The table covers 12 crystals that contain lutetium. Its columns give the density, transverse speed of sound and bulk modulus. Every value comes from a calculation with MACE-MPA-0 in MACE.

| crystal | density (g/cm³) | transverse speed of sound (km/s) | bulk modulus (GPa) |
|---|---|---|---|
| LuSc2N3 (Immm) | 6.973 | 4.8 | 192.85 |
| Lu2ScAlO6 (P-6m2) | 6.984 | 3.3 | 161.84 |
| Lu2GaInO6 (P-6m2) | 8.010 | 2.9 | 158.49 |
| Lu3GaO6 (R3) | 9.062 | 2.7 | 157.75 |
| LuScO3 (R3m) | 6.713 | 3.0 | 153.21 |
| Lu2Si3O9 (P6_3/mcm) | 5.256 | 3.1 | 136.79 |
| LuGaO3 (R3) | 8.003 | 2.8 | 135.36 |
| LuPdGe (P6_3mc) | 10.226 | 2.0 | 112.48 |
| LuZrHf2 (P-6m2) | 10.743 | 2.0 | 78.91 |
| Lu3AlO6 (Cm) | 7.952 | 2.5 | 74.37 |
| LuBi2 (Cmce) | 11.050 | 1.3 | 53.30 |
| LaLuTl2S4 (C2/m) | 6.344 | 1.8 | 33.19 |

LuSc2N3 has the highest transverse speed of sound in the table, at 4.8 km/s. LuBi2 has the lowest, at 1.3 km/s. In most pairs of crystals, the one with the higher transverse speed of sound also has the higher bulk modulus.

Lu2Si3O9 is an exception. Its transverse speed of sound is higher than that of Lu2GaInO6, 3.1 km/s against 2.9 km/s. Yet its bulk modulus is lower, 136.79 GPa against 158.49 GPa. The mean transverse speed of sound is 3.7 km/s for the 3 crystals that contain scandium. It is 2.3 km/s for the remaining ones.